**Crystals of space group P6_3mc: minimum direct gaps**

PBEsol calculations performed in GPAW provide the minimum direct gaps of the 8 crystals of space group P6_3mc collected here. All values refer to crystal structures that had been relaxed with PBE in an earlier step. Unlike the other columns, the mean atomic mass is determined by the formula alone and was not calculated.

```
crystal   minimum direct gap (eV)  mean atomic mass (u)
HfSiO4                        4.9                  45.1
K6ZnTe4                       1.6                  73.7
MgZnSe2                       1.4                  61.9
MgCdSe2                       1.1                  73.7
HfC                           0.8                  95.3
Cd2SeS                        0.5                  84.0
SrIn2SbP                      0.4                  94.0
MgHgSe2                       0.2                  95.7
```

- Mean atomic mass and minimum direct gap are negatively correlated in this set: crystals whose mean atomic mass is higher mostly have a smaller minimum direct gap.
- Compared with MgZnSe2, K6ZnTe4 combines a higher mean atomic mass (73.7 u versus 61.9 u) with a larger minimum direct gap (1.6 eV versus 1.4 eV), contrary to the tendency stated above.
- The largest minimum direct gap in the table belongs to HfSiO4 (4.9 eV), the smallest minimum direct gap to MgHgSe2 (0.2 eV).